Here we summarize rev-vdW-DF2 calculations in CP2K of the formation energy and mean nearest-neighbour distance for 12 crystals of space group Pm-3m. Note that the mean atomic mass comes from the formula alone, not from the calculations.

| crystal | formation energy (eV/atom) | mean atomic mass (u) | mean nearest-neighbour distance (Å) |
|---|---|---|---|
| Ti4C3N | -1.269 | 30.19 | 2.150 |
| Hf4C3N | -1.432 | 95.50 | 2.300 |
| Na4H3F | -0.791 | 14.25 | 2.392 |
| Sc3GaC | -0.745 | 43.32 | 2.412 |
| Sc3GaSi | -0.167 | 46.54 | 2.676 |
| Sc3GaGe | -0.156 | 55.44 | 2.706 |
| SrMg3Se4 | -1.333 | 59.55 | 2.900 |
| La4Se3S | -2.076 | 103.08 | 3.025 |
| Sr3MgSe4 | -1.827 | 75.38 | 3.077 |
| La3PbTe4 | -1.258 | 141.79 | 3.265 |
| LaPb3Te4 | -0.677 | 158.86 | 3.297 |
| Rb3LiI4 | -1.644 | 96.37 | 3.573 |

The mean nearest-neighbour distance spans from 2.150 Å for Ti4C3N to 3.573 Å for Rb3LiI4. On the whole, a higher mean atomic mass goes with a larger mean nearest-neighbour distance, but not in every case. One exception is Hf4C3N, with a mean atomic mass of 95.50 u and a mean nearest-neighbour distance of 2.300 Å, compared with Sc3GaSi, with a mean atomic mass of 46.54 u and a mean nearest-neighbour distance of 2.676 Å. Its mean atomic mass is higher, but its mean nearest-neighbour distance is smaller. Along Sc3GaC 2.412 Å, Sc3GaSi 2.676 Å, Sc3GaGe 2.706 Å, where one element moves down its group and the rest stays the same, the mean nearest-neighbour distance goes up at every step.